### Computed values: density, maximum zone-centre phonon frequency without LO shift and lattice parameter a of crystals with the fluorite structure

Here we look at 8 crystals with the fluorite structure. For each one, the table gives the density, maximum zone-centre phonon frequency without LO shift and lattice parameter a as calculated with CHGNet 0.3.0 using the chgnet package.

\begin{tabular}{lrrr}
\hline
crystal & density (g/cm³) & max. phonon at Γ, no LO shift (cm⁻¹) & a (Å) \\
\hline
RuSi2 & 5.525 & 126.30 & 5.74 \\
CoSi2 & 4.956 & 177.43 & 5.36 \\
TiF2 & 4.080 & 222.67 & 5.19 \\
TiCl2 & 3.325 & 228.31 & 6.19 \\
TiH2 & 3.842 & 748.99 & 4.42 \\
LuH2 & 9.247 & 788.64 & 5.03 \\
ZrH2 & 5.525 & 901.56 & 4.82 \\
VH2 & 4.769 & 943.76 & 4.19 \\
\hline
\end{tabular}

A quick scan shows that the maximum zone-centre phonon frequency without LO shift ranges from 126.30 cm⁻¹ for RuSi2 up to 943.76 cm⁻¹ for VH2. Next, compare lattice parameter a and maximum zone-centre phonon frequency without LO shift. In this table, a larger lattice parameter a usually goes along with a lower maximum zone-centre phonon frequency without LO shift. Not every pair follows it. Compare TiCl2 and CoSi2: the lattice parameter a of TiCl2 is 6.19 Å, that of CoSi2 is 5.36 Å, but for the maximum zone-centre phonon frequency without LO shift we find 228.31 cm⁻¹ for TiCl2 and 177.43 cm⁻¹ for CoSi2, so the maximum zone-centre phonon frequency without LO shift of TiCl2 is higher. If we average separately, the 4 crystals that contain hydrogen reach a mean maximum zone-centre phonon frequency without LO shift of 845.74 cm⁻¹, and the rest reach 188.68 cm⁻¹.